A look at mean nearest-neighbour distance, elastic constant C33 and elastic constant C44 in crystals of space group R3m

The following table brings together 14 crystals of space group R3m, with mean nearest-neighbour distance, elastic constant C33 and elastic constant C44 for each, as calculated with MACE-MPA-0 in the program MACE.

```json
[
  {"crystal": "CuTeCN", "mean nearest-neighbour distance (Å)": 1.581, "C33 (GPa)": 130, "C44 (GPa)": 9.33},
  {"crystal": "Si6GeSnC6", "mean nearest-neighbour distance (Å)": 1.952, "C33 (GPa)": 271, "C44 (GPa)": 68.74},
  {"crystal": "MgCdO2", "mean nearest-neighbour distance (Å)": 2.048, "C33 (GPa)": 198, "C44 (GPa)": 23.67},
  {"crystal": "TiMoCN", "mean nearest-neighbour distance (Å)": 2.123, "C33 (GPa)": 356, "C44 (GPa)": 97.87},
  {"crystal": "Al5As2P2N", "mean nearest-neighbour distance (Å)": 2.258, "C33 (GPa)": 191, "C44 (GPa)": 32.94},
  {"crystal": "ZrTaSiN", "mean nearest-neighbour distance (Å)": 2.323, "C33 (GPa)": 114, "C44 (GPa)": 63.48},
  {"crystal": "SiGe2Pb", "mean nearest-neighbour distance (Å)": 2.501, "C33 (GPa)": 87, "C44 (GPa)": 17.64},
  {"crystal": "MgSnAsP", "mean nearest-neighbour distance (Å)": 2.523, "C33 (GPa)": 67, "C44 (GPa)": 7.74},
  {"crystal": "AlIn4As5", "mean nearest-neighbour distance (Å)": 2.613, "C33 (GPa)": 100, "C44 (GPa)": 18.94},
  {"crystal": "Hg4Te2SeS", "mean nearest-neighbour distance (Å)": 2.729, "C33 (GPa)": 69, "C44 (GPa)": 12.54},
  {"crystal": "NaBiSe2", "mean nearest-neighbour distance (Å)": 2.758, "C33 (GPa)": 17, "C44 (GPa)": 2.78},
  {"crystal": "AlIn4Sb5", "mean nearest-neighbour distance (Å)": 2.804, "C33 (GPa)": 78, "C44 (GPa)": 15.25},
  {"crystal": "GeSb7", "mean nearest-neighbour distance (Å)": 2.861, "C33 (GPa)": 39, "C44 (GPa)": 5.05},
  {"crystal": "LaLuBiP", "mean nearest-neighbour distance (Å)": 2.958, "C33 (GPa)": 96, "C44 (GPa)": 53.61}
]
```

As a rule, crystals with a higher elastic constant C44 here also have a higher elastic constant C33, though the pattern is not without exceptions. The trend does not always hold. ZrTaSiN has a higher elastic constant C44 than MgCdO2 (63.48 GPa against 23.67 GPa), yet its elastic constant C33 is lower: 114 GPa compared with 198 GPa. Averaged over the 3 crystals that contain carbon, the elastic constant C33 comes to 252 GPa. The remaining crystals average 96 GPa. At one end of the range stands TiMoCN, whose elastic constant C33 of 356 GPa is the highest here. At the other end is NaBiSe2, with 17 GPa.